Maximum shift of a host atom and outward shift of the neighbours, calculated for point defects in crystals that contain germanium

We calculated maximum shift of a host atom and outward shift of the neighbours for 17 point defects in crystals that contain germanium with r2SCAN, running the unnamed code. The values follow.

```
crystal    crystal structure                                                            defect  max. shift of a host atom (Å)  mean outward shift of neighbours (Å)
SiGe6Sn5                P31m                        Sn vacancy (site 1 of 2), cell of 35 atoms                           0.47                                -0.409
Si3Ge5Sn2               Imm2                        Si vacancy (site 1 of 2), cell of 29 atoms                           0.41                                -0.352
SiGe13                   R3m                       Ge vacancy (site 2 of 13), cell of 41 atoms                           0.37                                -0.336
Ge7Sn                    R3m                        Ge vacancy (site 1 of 7), cell of 31 atoms                           0.32                                -0.286
Si9GeSn2                P31m        Si vacancy (next to 1 Ge, 1 Si and 2 Sn), cell of 35 atoms                           0.39                                -0.245
SiGe             zinc blende                                      Ge vacancy, cell of 53 atoms                           0.16                                -0.165
Si2Ge                     Cm                        Si vacancy (site 3 of 8), cell of 23 atoms                           0.23                                -0.097
Ge2Se3S                   C2                  S-on-Se antisite (site 2 of 2), cell of 48 atoms                           0.08                                -0.042
GaFe3Ge2              P6/mmm                                      Fe vacancy, cell of 35 atoms                           0.07                                -0.041
Si4GeC                  P3m1                               Si-on-Ge antisite, cell of 24 atoms                           0.04                                -0.026
Si8Ge3Sn                  Cm                        Si vacancy (site 4 of 8), cell of 23 atoms                           0.23                                -0.017
ThGeSe                I4/mmm                               Ge-on-Se antisite, cell of 30 atoms                           0.04                                 0.022
W2MoSi5Ge                 Cm  Ge-on-Si antisite (next to 1 Mo, 5 Si and 4 W), cell of 27 atoms                           0.03                                 0.022
Si9Ge                     Cm                 Ge-on-Si antisite (site 2 of 9), cell of 30 atoms                           0.03                                 0.034
IrGeP                 Pmn2_1                               Ge-on-Ir antisite, cell of 24 atoms                           0.19                                 0.085
HfTiGe2O8               Immm                               Hf-on-Ge antisite, cell of 36 atoms                           0.17                                 0.134
SiGe4Sn                 P3m1                               Sn-on-Si antisite, cell of 54 atoms                           0.21                                 0.170
```

- For the 6 crystals that contain tin, the maximum shift of a host atom averages 0.34 Å. The remaining crystals average 0.13 Å.
- A larger outward shift of the neighbours tends to go with a smaller maximum shift of a host atom, with some exceptions.
- An exception is the Sn-on-Si antisite in SiGe4Sn. Its outward shift of the neighbours, 0.170 Å, is larger than that of the Si-on-Ge antisite in Si4GeC, -0.026 Å, but its maximum shift of a host atom, 0.21 Å, is larger than the 0.04 Å of the Si-on-Ge antisite in Si4GeC.